# A computational survey of maximum atomic spin moment, change in volume per atom and distance to the site's neighbours in platinum-doped crystals

For 12 platinum-doped crystals, the maximum atomic spin moment, change in volume per atom and distance to the site's neighbours given below were computed with the unnamed plane-wave code at the PBE level.

| crystal | crystal structure | defect | max. spin moment of an atom (μB) | change in volume (%) | mean distance to neighbours (Å) |
|---|---|---|---|---|---|
| CoSi | CsCl type | Pt-doped, cell of 32 atoms | 0.6 | 2.62 | 2.53 |
| VFeB2 | Amm2 | Pt-doped, cell of 28 atoms | 1.7 | 2.45 | 2.29 |
| Fe | I4/mmm | Pt-doped, cell of 32 atoms | 1.8 | 1.73 | 2.56 |
| Fe2Ni | I4/mmm | Pt-doped, −2% biaxial strain in the (001) plane, cell of 27 atoms | 2.5 | 0.96 | 2.57 |
| FeRuBi2O6 | R3 | Pt-doped, cell of 40 atoms | 3.4 | 0.74 | 2.06 |
| GaInCu2O4 | P-3m1 | Pt-doped, cell of 32 atoms | 0.2 | 0.28 | 2.01 |
| HfFe2 | cubic Laves | Pt-doped, cell of 24 atoms | 2.0 | 1.67 | 2.57 |
| Co3RuSi4 | R3 | Pt-doped, cell of 32 atoms | 0.3 | 1.75 | 2.66 |
| FeNi4 | I4/m | Pt-doped, cell of 30 atoms | 2.8 | 1.73 | 2.56 |
| NaSrIn3P4 | P-43m | Pt-doped, cell of 36 atoms | 0.2 | -0.03 | 2.41 |
| GdPd2P2 | I4/mmm | Pt-doped, cell of 25 atoms | 6.9 | 0.20 | 2.47 |
| FeNi2 | I4/mmm | Pt-doped, cell of 27 atoms | 2.7 | 1.69 | 2.56 |

The present results reveal no clear association between change in volume per atom and maximum atomic spin moment.